The table below lists the net spin moment per atom, formation energy and volume per atom of 10 crystals that contain europium, all calculated at the PBE+U level with VASP 6.6.1.

\begin{tabular}{lrrr}
\hline
crystal & net moment per atom (μB) & formation energy (eV/atom) & volume per atom (Å³) \\
\hline
Eu5Au2Bi (I4/mcm) & 4.612 & -0.72 & 33.64 \\
Eu5Zn2Re3 (I2\_13) & 3.055 & 0.70 & 25.77 \\
Eu7Ga12InCo4 (P4/m) & 2.107 & -0.33 & 22.01 \\
Eu3Au8Sn4 (P6\_3mc) & 1.428 & -0.48 & 23.73 \\
Eu4Cd13Au9 (P-6m2) & 1.103 & -0.41 & 24.43 \\
KEuFe4As4 (P4/mmm) & 0.699 & -0.42 & 19.56 \\
SrEuNb2O7 (Cmc2\_1) & 0.636 & -3.29 & 14.47 \\
EuAl3In (Imma) & 0.000 & -0.22 & 22.31 \\
EuRu2PC (Cmcm) & 0.000 & -0.45 & 15.40 \\
EuCoO2 (Cmmm) & 0.000 & -2.08 & 13.88 \\
\hline
\end{tabular}

On the whole, crystals with a larger volume per atom also have a larger net spin moment per atom, though the tendency is not without exceptions. Compare Eu4Cd13Au9 with Eu7Ga12InCo4. With 24.43 Å³ against 22.01 Å³, Eu4Cd13Au9 has a larger volume per atom, yet its net spin moment per atom of 1.103 μB is smaller than the 2.107 μB of Eu7Ga12InCo4. Consider Eu7Ga12InCo4 and EuAl3In. Their volumes per atom are nearly equal, 22.01 Å³ against 22.31 Å³, whereas their net spin moments per atom, 2.107 μB against 0.000 μB, are not.